## A look at effective electron mass and minimum direct gap in crystals that contain oxygen

The table below gathers 7 crystals that contain oxygen and gives their effective electron mass and minimum direct gap, all calculated with LDA in Quantum ESPRESSO. The geometry of each crystal came from an earlier relaxation with PBE+D3(BJ), a method other than the one used for the values here.

```
crystal   structure  electron mass (mₑ)  minimum direct gap (eV)
RbBH8O7         P-1                2.24                    3.757
ScAlO3          R3m                0.75                    3.030
CaCdH4O4       P2/m                0.39                    2.561
AlGaO3          R3m                0.30                    1.877
MgSnO2         P4mm                0.51                    1.877
LiIO4        I4_1/a                0.45                    1.586
AlInO3          R3m                0.17                    0.629
```

In most cases, the crystals with the larger effective electron mass are also the ones with the larger minimum direct gap. MgSnO2 and CaCdH4O4 go against the tendency: MgSnO2 has the larger effective electron mass of the two (0.51 mₑ against 0.39 mₑ), while its minimum direct gap is smaller (1.877 eV against 2.561 eV). The largest minimum direct gap in the table belongs to RbBH8O7, at 3.757 eV, while AlInO3 sits at the other end with 0.629 eV.